Table of elastic constant C44, formation energy and estimated Vickers hardness for crystals of space group P-43m

The table lists elastic constant C44, formation energy and estimated Vickers hardness for 7 crystals of space group P-43m, calculated at the MACE-MPA-0+D3(BJ) level with MACE. Values of mean atomic mass come from the chemical formula rather than from the calculations.

| crystal | mean atomic mass (u) | C44 (GPa) | formation energy (eV/atom) | estimated Vickers hardness (GPa) |
|---|---|---|---|---|
| Al4AsP3 | 34.47 | 60.36 | −0.542 | 6 |
| Al4AsN3 | 28.11 | 58.31 | −0.869 | 8 |
| In4PN3 | 66.53 | 51.88 | 0.008 | 5 |
| Al4Sb3As | 68.52 | 36.36 | −0.149 | 4 |
| In4As3P | 89.38 | 33.21 | −0.183 | 3 |
| GaIn3Sb4 | 112.65 | 27.72 | −0.055 | 3 |
| In4Sb3P | 106.94 | 25.93 | −0.058 | 3 |

The 4 crystals that contain indium have a mean estimated Vickers hardness of 4 GPa, the others one of 6 GPa. Where the mean atomic mass is higher, the estimated Vickers hardness is mostly lower.